## Crystals that contain tantalum: band gaps

The band gaps of 18 crystals that contain tantalum were obtained from HSE06 calculations run in VASP, and the results are tabulated here. The geometries used here came from an earlier relaxation with PBEsol. The mean atomic mass in the table was not a result of the calculations but followed from the formula.

```
crystal                 mean atomic mass (u)  band gap (eV)
K2Li8TaNbO10 (P1)                      25.80            5.7
TaAlO4 (P2/c)                          45.32            5.2
TaAlO4 (Pnc2)                          45.32            5.2
Sr2TaGaO6 (P4/mcc)                     52.19            4.7
TaAl3O7 (C222_1)                       33.99            4.4
Sc2TaNbO8 (P1)                         40.98            4.2
Li3TaS4 (P-43m)                        41.25            4.2
LaTaO4 (Cmmm)                          63.98            3.9
NaTaO3 (P4/mbm)                        50.39            3.7
K2TaNbO6 (Amm2)                        44.80            3.1
TaCu3Se2S2 (Cmm2)                      74.21            2.6
ScTaGe2O6 (Pmm2)                       46.72            2.5
Sr4Sc2TaNbO12 (I4/mmm)                 45.31            2.3
TaAlFe2 (Heusler)                      79.91            1.8
TaCu3Te4 (P-43m)                      110.25            1.8
TaN (I4_1md)                           97.48            1.1
TaBiTe4 (R-3m)                        150.05            0.0
TaO2 (P4_2/mnm)                        70.98            0.0
```

In most cases, a higher mean atomic mass went with a smaller band gap. One counterexample was Sr2TaGaO6, whose mean atomic mass of 52.19 u was higher than that of K2TaNbO6, at 44.80 u. Its band gap, 4.7 eV, was nevertheless larger than the 3.1 eV found for K2TaNbO6. Splitting the table into the 12 crystals that contain oxygen and the rest gave mean band gaps of 3.7 eV and 1.9 eV. TaAlO4 (Pnc2) and Sr4Sc2TaNbO12 had nearly the same mean atomic mass, 45.32 u and 45.31 u, but clearly different band gaps, 5.2 eV and 2.3 eV.